# Calculated maximum shift of a host atom and defect formation energy of silicon interstitials

UPET 0.3.1 calculations with PET-OMAD-S give the maximum shift of a host atom and defect formation energy listed here for 10 silicon interstitials.

```
crystal   crystal structure                             defect  max. shift of a host atom (Å)  defect formation energy (eV)
Si3Ge5                  R3m  Si interstitial, cell of 33 atoms                           0.06                          3.05
Si7Ge                  P3m1  Si interstitial, cell of 33 atoms                           0.15                          2.67
TaSiC2               P6_3mc  Si interstitial, cell of 33 atoms                           0.18                          1.71
Si5Ge6Sn               Pmm2  Si interstitial, cell of 25 atoms                           0.26                          2.93
HfSi                   Pnma  Si interstitial, cell of 33 atoms                           0.32                          5.82
PtSi                   Pnma  Si interstitial, cell of 33 atoms                           0.36                          4.24
Si5GeSn2                 Pm  Si interstitial, cell of 33 atoms                           0.73                          2.44
Si3GeSn2               P3m1  Si interstitial, cell of 25 atoms                           1.44                          2.31
SiGe5                  P3m1  Si interstitial, cell of 25 atoms                           1.48                          3.11
Si4GeC3               P-43m  Si interstitial, cell of 33 atoms                           1.52                          2.69
```

- The Si interstitial in Si4GeC3 has the largest maximum shift of a host atom in the table, 1.52 Å, and the Si interstitial in Si3Ge5 the smallest, 0.06 Å.
- In this table the defect formation energy and the maximum shift of a host atom show no clear relation.
- The 7 crystals that contain germanium have a mean maximum shift of a host atom of 0.81 Å, the others one of 0.29 Å.
- For the Si interstitial in Si7Ge and the Si interstitial in Si4GeC3 the defect formation energy is close, 2.67 eV and 2.69 eV, while the maximum shift of a host atom is clearly apart, 0.15 Å and 1.52 Å.